The mean nearest-neighbour distance, extinction coefficient at 589 nm and onset of strong absorption of 9 crystals that contain calcium are given in the table. All of them were obtained from calculations with r2SCAN in VASP.

\begin{tabular}{lrrrr}
\hline
crystal & structure & mean nearest-neighbour distance (Å) & extinction coefficient at 589 nm & onset of absorption above 10 per μm (eV) \\
\hline
Ca2Cu2AsP & P-6m2 & 2.60 & 1.574 & 1.88 \\
CaWO4 & I4\_1/a & 1.91 & 0.000 & 4.92 \\
Ca2Ag3AuSi2S8 & P2 & 2.31 & 0.053 & 2.98 \\
CaTiO3 & cubic perovskite & 2.09 & 0.000 & 3.19 \\
Ca4H7F & P-43m & 2.35 & 0.064 & 4.27 \\
Ca2AgAu3Si2S8 & P2 & 2.28 & 0.012 & 3.10 \\
CaAgAuSiS4 & C2 & 2.29 & 0.028 & 3.07 \\
CaTa2Bi2O9 & I4/mmm & 2.10 & 0.000 & 4.06 \\
CaHF & P4\_222 & 2.35 & 0.000 & 4.26 \\
\hline
\end{tabular}

As a rough guide, the crystals whose mean nearest-neighbour distance is larger are mostly also the ones whose extinction coefficient at 589 nm is higher. Compare CaHF with Ca2AgAu3Si2S8: the mean nearest-neighbour distance is 2.35 Å for CaHF and 2.28 Å for Ca2AgAu3Si2S8, so CaHF has the larger mean nearest-neighbour distance. Even so, its extinction coefficient at 589 nm of 0.000 is lower than the 0.012 of Ca2AgAu3Si2S8.